The table lists mean nearest-neighbour distance, Poisson's ratio and elastic constant C44 for 10 crystals of space group I-4m2. All values were calculated with SevenNet-0 in SevenNet.

```
crystal	mean nearest-neighbour distance (Å)	Poisson's ratio	C44 (GPa)
LuTaSiGeO8	1.7790	0.3204	62.1
LaNbSi2O8	1.7551	0.3568	39.6
Al2CuPSe2	2.4053	0.3446	32.2
Ga2CuPSe2	2.4045	0.3455	30.0
In2CuPSe2	2.5121	0.3252	25.0
Zn3Te2Se	2.5954	0.3386	22.7
InAu2Pd	2.9290	0.4512	15.3
SrMnAgAs2	2.7978	0.3850	9.3
InNiAu2	2.8769	0.4856	2.4
InAgAu2	2.9656	0.4788	1.9
```

At 0.4856, InNiAu2 has the highest Poisson's ratio in the table. At the other end stands LuTaSiGeO8, with 0.3204. Where the Poisson's ratio is higher, the elastic constant C44 is usually lower. One exception is LaNbSi2O8. Its Poisson's ratio of 0.3568 exceeds the 0.3252 of In2CuPSe2. Its elastic constant C44, 39.6 GPa, is nevertheless higher than the 25.0 GPa of In2CuPSe2. One element moves down its group in Al2CuPSe2 0.3446, Ga2CuPSe2 0.3455, In2CuPSe2 0.3252. The Poisson's ratio does not change monotonically. The mean Poisson's ratio is 0.4719 for crystals that contain gold. There are 3 of them. The remaining crystals average 0.3452.